### Calculated volume per atom and band gap for crystals of space group I4/mmm that contain zinc

Below are volume per atom and band gap of 8 crystals of space group I4/mmm that contain zinc. None of the values is measured. They were computed in CP2K 2026.2 with LDA.

\begin{tabular}{lrr}
\hline
crystal & volume per atom (Å³) & band gap (eV) \\
\hline
Mg2ZnO3 & 9.3 & 2.3 \\
Ca2ZnN2 & 15.2 & 0.5 \\
ZrZn3 & 15.4 & 0.0 \\
Mg3Zn2S5 & 16.5 & 0.4 \\
Mg3Zn2Se5 & 19.3 & 0.0 \\
Zn3Te2S & 20.6 & 0.0 \\
Zn3Br4F2 & 23.0 & 1.7 \\
Zn2CdBr4F2 & 23.4 & 1.5 \\
\hline
\end{tabular}

The band gap and the volume per atom show no clear relation in this table.

Measured band gaps are usually larger than those from LDA.